Calculated mean nearest-neighbour distance and surface energy for films with (11-20) faces

All values in the following table come from PET-OMat-S+D3(BJ) calculations in UPET and give the mean nearest-neighbour distance and surface energy of 11 films with (11-20) faces.

\begin{tabular}{lrrrr}
\hline
crystal & crystal structure & film & mean nearest-neighbour distance (Å) & surface energy (J/m²) \\
\hline
CaBe2As2(11-20) & P-3m1 & 5.7 Å & 2.35 & 1.01 \\
In2SbAs(11-20) & P3m1 & 6.7 Å & 2.70 & 0.53 \\
AlInSe3(11-20) & R3c & 6.6 Å & 2.48 & 0.52 \\
LaLuO3(11-20) & P3m1 & 5.6 Å & 2.17 & 1.42 \\
CdTe(11-20) & wurtzite & 7.0 Å & 2.79 & 0.34 \\
ZrHfNi2Sn2(11-20) & R3m & 4.3 Å & 2.49 & 2.08 \\
AlGa4Sb5(11-20) & R3m & 4.4 Å & 2.63 & 0.60 \\
ZnTe(11-20) & wurtzite & 8.6 Å & 2.60 & 0.41 \\
MgSe(11-20) & wurtzite & 4.2 Å & 2.52 & 0.55 \\
ScInN2(11-20) & P3m1 & 5.3 Å & 2.06 & 1.79 \\
Zn3Cd2SeS4(11-20) & R3m & 6.0 Å & 2.37 & 0.56 \\
\hline
\end{tabular}

- As a rule of thumb for this table, a higher surface energy goes along with a smaller mean nearest-neighbour distance, though not in every case.
- AlGa4Sb5(11-20) and AlInSe3(11-20) break the pattern: AlGa4Sb5(11-20) has the higher surface energy of the two (0.60 J/m² versus 0.52 J/m²), and still its mean nearest-neighbour distance (2.63 Å) is larger than that of AlInSe3(11-20) (2.48 Å).
- Of all the crystals in the table, CdTe(11-20) has the largest mean nearest-neighbour distance at 2.79 Å, while ScInN2(11-20) has the smallest at 2.06 Å.